### Minimum direct gaps of crystals of three elements, calculated values

Using VASP 6.6.1 at the HSE06 level, I obtained the minimum direct gaps of 8 crystals of three elements, as listed below. Before these calculations, I relaxed the crystal structures with r2SCAN. I did not calculate the mean atomic mass. It is fixed by the chemical formula alone.

<table>
<tr><th>crystal</th><th>structure</th><th>mean atomic mass (u)</th><th>minimum direct gap (eV)</th></tr>
<tr><td>MgCr2O4</td><td>I4_1/amd</td><td>27.47</td><td>4.459</td></tr>
<tr><td>La2Ti2O7</td><td>Fd-3m</td><td>44.14</td><td>4.319</td></tr>
<tr><td>ZnSnO3</td><td>R3c</td><td>46.42</td><td>3.136</td></tr>
<tr><td>Lu2Zr2O7</td><td>Fd-3m</td><td>58.58</td><td>3.950</td></tr>
<tr><td>GaIn3P4</td><td>P3m1</td><td>67.26</td><td>1.311</td></tr>
<tr><td>Sb2SeO2</td><td>I4/mmm</td><td>70.90</td><td>1.612</td></tr>
<tr><td>GaIn5As6</td><td>P3m1</td><td>91.11</td><td>0.328</td></tr>
<tr><td>Zn4HgTe5</td><td>R3m</td><td>110.01</td><td>1.205</td></tr>
</table>

- In this table MgCr2O4 has the largest minimum direct gap, 4.459 eV, and GaIn5As6 the smallest, 0.328 eV.
- The minimum direct gap and the mean atomic mass tend to move in opposite directions: where the minimum direct gap is larger, the mean atomic mass is mostly lower.
- The tendency does not hold for Lu2Zr2O7 and ZnSnO3: although the minimum direct gap of Lu2Zr2O7 (3.950 eV) is larger than that of ZnSnO3 (3.136 eV), the mean atomic mass of Lu2Zr2O7 (58.58 u) is higher than that of ZnSnO3 (46.42 u).
- Split into two groups, the table gives a mean minimum direct gap of 3.495 eV for the 5 crystals that contain oxygen and 0.948 eV for all others.